Below are calculated values of maximum atomic spin moment and maximum gap near the Fermi level for 6 point defects in crystals that contain nitrogen. The calculations used LAK in VASP. Structures were relaxed beforehand with PBEsol.

| crystal | crystal structure | defect | max. spin moment of an atom (μB) | max. gap near the Fermi level (eV) |
|---|---|---|---|---|
| BN | wurtzite | Hg-doped, cell of 36 atoms | 0.167 | 4.78 |
| SiGeN2O | P2_1 | 25% B | 0.287 | 4.07 |
| Si2GeN4 | Cc | Al-doped, cell of 28 atoms | 0.101 | 4.01 |
| Si3N4 | P6_3/m | Si vacancy, cell of 27 atoms | 0.742 | 3.93 |
| AlN | wurtzite | N interstitial, −0.5% biaxial strain in the (0001) plane, cell of 37 atoms | 0.461 | 2.43 |
| Ge3N4 | I-43d | F interstitial, cell of 29 atoms | 0.109 | 2.41 |

In this set, the maximum gap near the Fermi level does not follow the maximum atomic spin moment in any clear way. The largest maximum gap near the Fermi level here is 4.78 eV, for Hg-doped BN. The smallest is 2.41 eV, for the F interstitial in Ge3N4.